### Exercise: density of states near the Fermi level and work function across films with (111) faces

Consider 10 films with (111) faces. For each of them, density of states near the Fermi level and work function were calculated with r2SCAN, using GPAW 26.7.0, and the results are collected in the table. Structural relaxation was not part of these runs: it had been done before with PBEsol.

```
crystal       crystal structure                     film  DOS within 0.2 eV of the Fermi level (states/eV per atom)  work function (eV)
Cu3Sb2(111)                   –  10 Å, Sb at the surface                                                       0.33                 3.5
W(111)                      bcc                    6.4 Å                                                       0.83                 4.1
NiSi2(111)                    –  12 Å, Si at the surface                                                       0.27                 4.6
Cu2Ru3(111)                   –  11 Å, Cu at the surface                                                       0.87                 4.7
Ni2Au(111)                    –   7 Å, Ni at the surface                                                       1.60                 4.7
Ru(111)                       –  11 Å, Ru at the surface                                                       1.19                 4.9
Pd2Ir3(111)                   –  11 Å, Pd at the surface                                                       0.93                 5.0
ZnGaPt6(111)                  –   9 Å, Ga at the surface                                                       0.78                 5.1
Rh(111)                     fcc                    4.4 Å                                                       1.71                 5.2
Pd(111)                     fcc                    6.7 Å                                                       2.18                 5.2
```

The density of states near the Fermi level ranges from 0.27 states/eV per atom for NiSi2(111) up to 2.18 states/eV per atom for Pd(111). If the rows are compared pairwise, the one with the higher density of states near the Fermi level usually also has the larger work function. Against the tendency, Ni2Au(111) combines a higher density of states near the Fermi level than ZnGaPt6(111) (1.60 states/eV per atom against 0.78 states/eV per atom) with a work function that is smaller (4.7 eV against 5.1 eV).